A table of minimum direct gaps for crystals of four elements

We calculated the minimum direct gaps of 10 crystals of four elements with optB88-vdW, using VASP 6.6.1, and collected the results in the table below. The crystal structures were relaxed beforehand with PBEsol. No calculation was needed for the mean atomic mass. It is fixed by each formula.

| crystal | structure | minimum direct gap (eV) | mean atomic mass (u) |
|---|---|---|---|
| TaNbBi2O8 | Pm | 2.60 | 68.32 |
| AlInAsP | Pmn2_1 | 0.86 | 61.92 |
| Ba2LaNbO6 | Fm-3m | 3.19 | 60.25 |
| SrCaHf2O6 | P4/mmm | 3.84 | 58.07 |
| Sr2ZrHfO6 | P4/mmm | 3.84 | 54.09 |
| Sr2ZrHfO6 | Fm-3m | 3.61 | 54.09 |
| K2Sr3La2O7 | Immm | 2.28 | 52.20 |
| SrHfAl2O6 | P4/mmm | 2.81 | 41.61 |
| Ca2LaNbO6 | Fm-3m | 3.07 | 40.80 |
| BaCaTi2O6 | I-42m | 2.03 | 36.91 |

There is no obvious link between the mean atomic mass and the minimum direct gap here. The mean minimum direct gap is 3.52 eV among the 4 crystals that contain hafnium and 2.34 eV among the others.